The 7 crystals of space group P3m1 below are listed with their elastic constant C13, longitudinal speed of sound and Debye temperature, computed by PET-MAD-S 1.6 in UPET.

<table>
<tr><th>crystal</th><th>C13 (GPa)</th><th>longitudinal speed of sound (km/s)</th><th>elastic Debye temperature (K)</th></tr>
<tr><td>NbVBC</td><td>127</td><td>8.6</td><td>777.2</td></tr>
<tr><td>TaNb2VN4</td><td>112</td><td>7.8</td><td>723.8</td></tr>
<tr><td>ScAlBiN3</td><td>80</td><td>6.2</td><td>496.4</td></tr>
<tr><td>Si7PbC8</td><td>59</td><td>9.1</td><td>822.2</td></tr>
<tr><td>ZnCdTeSe</td><td>29</td><td>3.6</td><td>197.1</td></tr>
<tr><td>Al3In3Sb5As</td><td>28</td><td>4.0</td><td>233.5</td></tr>
<tr><td>Al2Ga2SbAs3</td><td>28</td><td>4.9</td><td>323.6</td></tr>
</table>

Averaged over the 3 crystals that contain aluminium, the elastic constant C13 is 45 GPa. The average over the others is 82 GPa. The table shows a broad positive relation between elastic constant C13 and Debye temperature: a higher elastic constant C13 usually accompanies a higher Debye temperature. The trend does not hold for TaNb2VN4 relative to Si7PbC8: elastic constant C13 112 GPa against 59 GPa, Debye temperature 723.8 K against 822.2 K. The crystal with the higher elastic constant C13 thus has the lower Debye temperature.